The lattice parameter c, minimum optical phonon frequency and density of states near the Fermi level of crystals of space group P4/mmm that contain silicon

Here we turn to 8 crystals of space group P4/mmm that contain silicon, whose lattice parameter c, minimum optical phonon frequency and density of states near the Fermi level were calculated with PBE. All calculations were made in Quantum ESPRESSO, and the table below sets out the results.

```
crystal  c (Å)  min. optical phonon at Γ (cm⁻¹)  DOS within 0.2 eV of the Fermi level (states/eV per atom)
SiH2S    4.370                             -113                                                        0.2
SiTeH2   5.471                               44                                                        0.3
SiH2Se   4.854                              -32                                                        0.3
NiRuSi4  5.681                              123                                                        0.4
NiAuSi4  6.207                               44                                                        0.4
CoRuSi2  5.569                              123                                                        0.5
IrRuSi2  5.793                               92                                                        0.7
CoIrSi2  5.747                               79                                                        0.8
```

A higher minimum optical phonon frequency mostly goes together with a higher density of states near the Fermi level in this table, although some crystals depart from this. The tendency does not hold for NiRuSi4 and CoIrSi2. Here the crystal with the higher minimum optical phonon frequency, NiRuSi4 (123 cm⁻¹ against 79 cm⁻¹), has the lower density of states near the Fermi level: 0.4 states/eV per atom against 0.8 states/eV per atom. If we separate the 3 crystals that contain hydrogen from the rest, the mean minimum optical phonon frequency is -34 cm⁻¹ in the first group and 92 cm⁻¹ in the second.

The reader should read any negative entry in the table as an imaginary frequency, and an imaginary frequency means that the structure, as given, is not stable.